This table collects 17 point defects in crystals that contain copper. Their substitution energy, distance to the site's neighbours and change in volume per atom were calculated with SevenNet at the SevenNet-l3i5 level.

```
crystal     crystal structure                      defect  substitution energy (eV)  mean distance to neighbours (Å)  change in volume (%)
SrCa2Cu3O6               Cmmm   F-doped, cell of 24 atoms                    -1.495                             2.12                 1.046
Cr2CuSe4               spinel  Al-doped, cell of 28 atoms                    -1.413                             2.42                 2.013
Ni4CuAuSn2               R-3m  Li-doped, cell of 32 atoms                    -0.623                             2.85                 0.679
InCuSe2                 I-42d  Mn-doped, cell of 32 atoms                    -0.010                             2.53                 1.435
Al2CuO4                spinel  Si-doped, cell of 28 atoms                     0.113                             1.82                -0.352
Cu2HgSiTe4              I-42m  Sb-doped, cell of 40 atoms                     0.293                             2.87                 1.741
ScCuSi                  P-62m  Ti-doped, cell of 27 atoms                     0.357                             2.96                -1.315
MgCu4Sn                 F-43m  Bi-doped, cell of 24 atoms                     0.494                             3.03                 1.400
AlCu                  WC type  Si-doped, cell of 36 atoms                     0.511                             2.66                -0.421
Cu2HgSnSe4              I-42m  Bi-doped, cell of 40 atoms                     0.543                             2.79                 0.929
Cu                        fcc  Nb-doped, cell of 27 atoms                     0.569                             2.60                 2.159
Al2CuIr                P6_3mc  Co-doped, cell of 32 atoms                     0.844                             2.56                -1.334
SrCuSb               P6_3/mmc  Sn-doped, cell of 24 atoms                     0.866                             2.59                 0.186
CuAu2                   P-3m1  Fe-doped, cell of 27 atoms                     0.924                             2.81                -0.182
Cu2PS4                  I-42m  Se-doped, cell of 56 atoms                     2.195                             2.27                 0.533
ZnCuO2                   P3m1   N-doped, cell of 36 atoms                     3.668                             1.97                -0.549
CuPb2TeO6                I4/m   N-doped, cell of 50 atoms                     3.873                             2.00                 2.844
```

The largest change in volume per atom in this set belongs to N-doped CuPb2TeO6 (2.844 %). The smallest belongs to Co-doped Al2CuIr (-1.334 %). The substitution energy does not follow the change in volume per atom in any obvious pattern within this set. Grouping the rows helps here: the crystals that contain aluminium, 3 in all, have a mean change in volume per atom of -0.702 %, and the others have a mean of 0.923 %. All defects here carry no charge. Their energies refer to atoms exchanged with the pure elements.